The table below lists the calculated c/a ratio and width of the top valence band of 17 crystals of three elements, obtained with r2SCAN in the unnamed code. Keep in mind that the mean atomic mass follows from the formula alone.

| crystal | structure | c/a | mean atomic mass (u) | top valence band width (eV) |
|---|---|---|---|---|
| ZrSiO4 | I4_1/amd | 0.90 | 30.55 | 0.9 |
| KNbO3 | P4mm | 1.03 | 36.00 | 1.4 |
| BaTiO3 | P4mm | 1.03 | 46.64 | 1.3 |
| PbTiO3 | P4mm | 1.17 | 60.61 | 1.6 |
| CsGeI3 | R3m | 1.28 | 117.25 | 1.7 |
| CdGeAs2 | chalcopyrite | 1.89 | 83.72 | 1.2 |
| CaPdF4 | I4/mcm | 1.90 | 37.08 | 0.1 |
| CsLiBr2 | P4/nmm | 1.92 | 74.91 | 0.6 |
| ZnSiP2 | chalcopyrite | 1.95 | 38.85 | 1.3 |
| ZnGeP2 | chalcopyrite | 1.97 | 49.99 | 1.5 |
| GaCuSe2 | chalcopyrite | 1.98 | 72.80 | 0.9 |
| ZnSnP2 | chalcopyrite | 2.00 | 61.51 | 1.4 |
| CuInS2 | chalcopyrite | 2.02 | 60.62 | 0.8 |
| LiAlH4 | I4_1/a | 2.25 | 6.33 | 1.4 |
| BiVO4 | I4_1/a | 2.27 | 53.99 | 0.9 |
| LaAlO3 | R-3c | 2.44 | 42.78 | 0.5 |
| LiNbSe2 | P6_3/mmc | 3.85 | 64.45 | 1.4 |

If the crystals are sorted by c/a ratio, the width of the top valence band column does not follow in any clear way. Similar c/a ratio does not guarantee similar width of the top valence band, as CdGeAs2 (1.89, 1.2 eV) and CaPdF4 (1.90, 0.1 eV) show. Consider the series ZnSiP2 1.3 eV, ZnGeP2 1.5 eV, ZnSnP2 1.4 eV. One element moves down its group at each step, yet the width of the top valence band does not change in one direction throughout. At the top of the range stands CsGeI3, with a width of the top valence band of 1.7 eV. At the bottom stands CaPdF4, with 0.1 eV.